### Films that contain hafnium: surface energy, density of states near the Fermi level, work function and mean nearest-neighbour distance

The table lists surface energy, density of states near the Fermi level, work function and mean nearest-neighbour distance for 14 films that contain hafnium, calculated with PBEsol in the unnamed code.

```
crystal          crystal structure    film  surface energy (J/m²)  DOS within 0.2 eV of the Fermi level (states/eV per atom)  work function (eV)  mean nearest-neighbour distance (Å)
Y4HfN5(110)                   I4/m  16.0 Å                  1.847                                                       0.18                 1.5                                 2.27
HfTiNbN3(010)                 Imm2   8.7 Å                  1.604                                                       0.44                 2.7                                 2.12
ZrHfN2(110)                 P4/mmm   4.5 Å                  1.707                                                       0.49                 2.8                                 2.20
Hf3N2(11-20)                  R-3m   8.0 Å                  2.678                                                       0.60                 3.2                                 2.13
HfTi(010)                       Cm   9.2 Å                  1.990                                                       1.12                 3.3                                 2.83
HfTa2Nb2C5(010)                 Cm   4.5 Å                  1.974                                                       0.33                 3.3                                 2.15
HfTiCN(11-20)                 R-3m   7.8 Å                  3.352                                                       0.32                 3.4                                 2.09
ZrHfTi2N2(100)                Cmmm   7.0 Å                  2.225                                                       0.70                 3.6                                 2.10
ZrHf4C5(110)                  C2/m   9.3 Å                  3.836                                                       0.24                 3.7                                 2.17
Hf2Pd(100)                  I4/mmm   8.2 Å                  2.283                                                       0.79                 3.8                                 2.78
HfTaNbC3(11-20)               P3m1   9.5 Å                  3.651                                                       0.34                 3.8                                 2.16
HfMoCN(11-20)                 P3m1   8.9 Å                  2.920                                                       0.59                 4.1                                 2.10
HfGaNi(10-10)                P-62m   5.9 Å                  2.472                                                       1.04                 4.1                                 2.51
HfCo2Si2(100)               I4/mmm   5.5 Å                  2.869                                                       1.02                 4.6                                 2.31
```

Crystals with a higher surface energy tend to have a larger work function as well. Compared with HfGaNi(10-10), HfTiCN(11-20) has a higher surface energy (3.352 J/m² against 2.472 J/m²) but a smaller work function (3.4 eV against 4.1 eV), contrary to the tendency. A second exception is ZrHf4C5(110) against HfCo2Si2(100): the surface energy of ZrHf4C5(110) is higher (3.836 J/m² against 2.869 J/m²), yet its work function is smaller (3.7 eV against 4.6 eV). Mean work function: 3.0 eV for the 7 crystals that contain nitrogen, 3.8 eV for the remaining ones.